The table lists the Young's modulus and transverse speed of sound of 11 crystals of space group R-3m that contain oxygen. All values were calculated with rigid-ion Morse in LAMMPS.

```
crystal     Young's modulus (GPa)  transverse speed of sound (km/s)
Zr3GeO8                       339                               4.6
MgZnO2                        267                               4.4
Mg3ZnO4                       259                               4.8
Mg4ZnO5                       258                               4.9
Mg3ZnSi2O8                    255                               5.0
MgZn3Ge2O8                    231                               3.9
Mg3ZnGe2O8                    222                               4.3
Mn3Co2O5                      204                               3.7
CrFe3Co2O8                    191                               3.7
Mg3ZnSn2O8                    133                               3.1
SrMgO2                        118                               3.1
```

One element changes down a group: Mg3ZnSi2O8 5.0 km/s, Mg3ZnGe2O8 4.3 km/s, Mg3ZnSn2O8 3.1 km/s. The transverse speed of sound falls at each step. A higher Young's modulus usually goes with a higher transverse speed of sound in this table. Zr3GeO8 goes against this. Its Young's modulus is higher than that of Mg3ZnSi2O8 (339 GPa against 255 GPa). Yet its transverse speed of sound is lower (4.6 km/s against 5.0 km/s). MgZnO2 and Mg4ZnO5 are another exception. MgZnO2 has the higher Young's modulus, 267 GPa against 258 GPa. Yet its transverse speed of sound is lower, 4.4 km/s against 4.9 km/s.